The table lists Young's modulus, elastic constant C44, density and Poisson's ratio for 7 crystals of space group R-3 that contain oxygen, calculated with MACE-MPA-0+D3(BJ) in MACE.

```json
[
  {"crystal": "TaNbAg2O6", "Young's modulus (GPa)": 183, "C44 (GPa)": 64, "density (g/cm³)": 7.899, "Poisson's ratio": 0.330},
  {"crystal": "La2AlGaO6", "Young's modulus (GPa)": 240, "C44 (GPa)": 92, "density (g/cm³)": 6.847, "Poisson's ratio": 0.287},
  {"crystal": "GaInO3", "Young's modulus (GPa)": 197, "C44 (GPa)": 70, "density (g/cm³)": 6.811, "Poisson's ratio": 0.318},
  {"crystal": "CaPbO3", "Young's modulus (GPa)": 121, "C44 (GPa)": 48, "density (g/cm³)": 6.763, "Poisson's ratio": 0.322},
  {"crystal": "Ca2ScBiO6", "Young's modulus (GPa)": 167, "C44 (GPa)": 69, "density (g/cm³)": 5.321, "Poisson's ratio": 0.293},
  {"crystal": "Li2NbSbO6", "Young's modulus (GPa)": 230, "C44 (GPa)": 106, "density (g/cm³)": 5.027, "Poisson's ratio": 0.229},
  {"crystal": "NaNbO3", "Young's modulus (GPa)": 100, "C44 (GPa)": 27, "density (g/cm³)": 4.184, "Poisson's ratio": 0.281}
]
```

Broadly, a crystal with a higher Poisson's ratio also has a higher density. This does not hold for CaPbO3 and La2AlGaO6. Although CaPbO3 has the higher Poisson's ratio (0.322 against 0.287), its density of 6.763 g/cm³ is lower than the 6.847 g/cm³ of La2AlGaO6. TaNbAg2O6 shows the highest density here (7.899 g/cm³), while NaNbO3 shows the lowest (4.184 g/cm³).